### Debye temperature and longitudinal speed of sound for a set of crystals of space group R3m

The table below lists the Debye temperature and longitudinal speed of sound of 10 crystals of space group R3m, all calculated with PET-OMat-S in UPET.

| crystal | elastic Debye temperature (K) | longitudinal speed of sound (km/s) |
|---|---|---|
| Ti3V2C2N3 | 830.9 | 9.29 |
| YSc3InN5 | 649.4 | 7.77 |
| AlInAs2 | 288.2 | 4.61 |
| AlGa3Sb3P | 278.2 | 4.39 |
| ThGd2Fe9 | 260.9 | 3.87 |
| GaInAs2 | 258.3 | 4.14 |
| MgCu4SeS4 | 224.7 | 4.62 |
| Cu3AsSe3S | 224.0 | 4.13 |
| ZnCdSe2 | 219.6 | 3.80 |
| CdNiS2 | 186.2 | 4.09 |

If the crystals are compared in pairs, the one with the higher longitudinal speed of sound mostly has the higher Debye temperature too. The trend does not hold for MgCu4SeS4 and AlGa3Sb3P. With 4.62 km/s, MgCu4SeS4 has the higher longitudinal speed of sound (against 4.39 km/s for AlGa3Sb3P), but its Debye temperature is lower: 224.7 K against 278.2 K. Another case of this kind is Cu3AsSe3S compared with ThGd2Fe9. Although the longitudinal speed of sound of Cu3AsSe3S (4.13 km/s) is higher than that of ThGd2Fe9 (3.87 km/s), the Debye temperature of Cu3AsSe3S (224.0 K) is lower than that of ThGd2Fe9 (260.9 K). Among the entries, 3 crystals contain sulfur. Their Debye temperature averages 211.6 K, while the others average 397.9 K. The Debye temperature ranges from 186.2 K for CdNiS2 to 830.9 K for Ti3V2C2N3.